### The maximum atomic spin moment and gap between filled and empty levels of point defects in crystals that contain germanium

The table lists the maximum atomic spin moment and gap between filled and empty levels of 17 point defects in crystals that contain germanium. All values were calculated with PBEsol in the unnamed code.

| crystal | crystal structure | defect | max. spin moment of an atom (μB) | gap between filled and empty levels (eV) |
|---|---|---|---|---|
| SiGeO4 | P2_1 | N-doped, cell of 24 atoms | 0.534 | 0.91 |
| GeO2 | P4_12_12 | Ni-doped, cell of 24 atoms | 1.971 | 0.42 |
| GeSnSeS3 | P1 | Cl-doped, cell of 36 atoms | 0.143 | 0.18 |
| ZrHfGe2O8 | I-4 | Ge vacancy (site 2 of 2), cell of 23 atoms | 0.638 | 0.29 |
| GeTe | R3m | Nb-doped, cell of 54 atoms | 1.719 | 0.14 |
| ZnGeO3 | R-3 | Ge vacancy, cell of 39 atoms | 0.395 | 0.00 |
| GeS2 | I-42d | Br-doped, cell of 48 atoms | 0.107 | 0.15 |
| Ge3N4 | P6_3/m | 4.17% Ni | 1.709 | 0.05 |
| ZnGeN2 | Pna2_1 | Ag-doped, cell of 32 atoms | 0.238 | 0.00 |
| Mg2HfGeO6 | R3 | Ga-doped, cell of 40 atoms | 0.083 | 0.00 |
| SiGe5N8 | Cc | Ge vacancy (site 3 of 5), cell of 27 atoms | 0.583 | 0.00 |
| ZrSi3Ge2N8 | Pm | N vacancy (site 1 of 8), cell of 41 atoms | 0.101 | 0.15 |
| LiGe2N3 | Cmc2_1 | In-doped, cell of 36 atoms | 0.292 | 0.00 |
| CaGe2O5 | Pbam | In-doped, cell of 32 atoms | 0.170 | 0.00 |
| GeNi2O4 | spinel | Li-doped, cell of 28 atoms | 1.522 | 0.00 |
| SiGe3Sn2N8 | R3m | Sn vacancy (4-fold site), cell of 27 atoms | 0.654 | 0.00 |
| La2MgGeO6 | R-3 | Al-doped, cell of 40 atoms | 0.054 | 0.00 |

In maximum atomic spin moment, Ni-doped GeO2 leads the table with 1.971 μB. Al-doped La2MgGeO6 comes last with 0.054 μB. No clear trend links the maximum atomic spin moment to the gap between filled and empty levels in these crystals.